**Computed volume per atom and density of crystals of space group I4/mmm**

For 12 crystals of space group I4/mmm I calculated the volume per atom and density with PBE, running the calculations in VASP. The results are in the table that follows. The column for mean atomic mass needs no calculation. It follows from the formula of each crystal. PBE usually gives volumes slightly larger than measured, and so densities slightly too low.

| crystal | volume per atom (Å³) | density (g/cm³) | mean atomic mass (u) |
|---|---|---|---|
| Na3Be | 25.71 | 1 | 19.50 |
| Al3Au | 16.70 | 7 | 69.48 |
| AlSi2 | 15.34 | 3 | 27.72 |
| Y | 32.22 | 5 | 88.91 |
| Cs3S | 45.21 | 4 | 107.70 |
| NaY3 | 32.48 | 4 | 72.43 |
| RuC4 | 11.77 | 4 | 29.82 |
| SbO4 | 13.67 | 5 | 37.15 |
| P2Te | 21.91 | 5 | 63.18 |
| ZrB3 | 10.41 | 5 | 30.91 |
| CoC2 | 8.52 | 5 | 27.65 |
| Si2As | 16.36 | 4 | 43.70 |

The largest volume per atom in the table belongs to Cs3S, at 45.21 Å³, and the smallest to CoC2, at 8.52 Å³. On the whole, the mean atomic mass is higher where the volume per atom is larger, though not in every case. Compare Na3Be with SbO4. Although Na3Be has the larger volume per atom, 25.71 Å³ against 13.67 Å³, its mean atomic mass of 19.50 u is lower than that of SbO4, 37.15 u.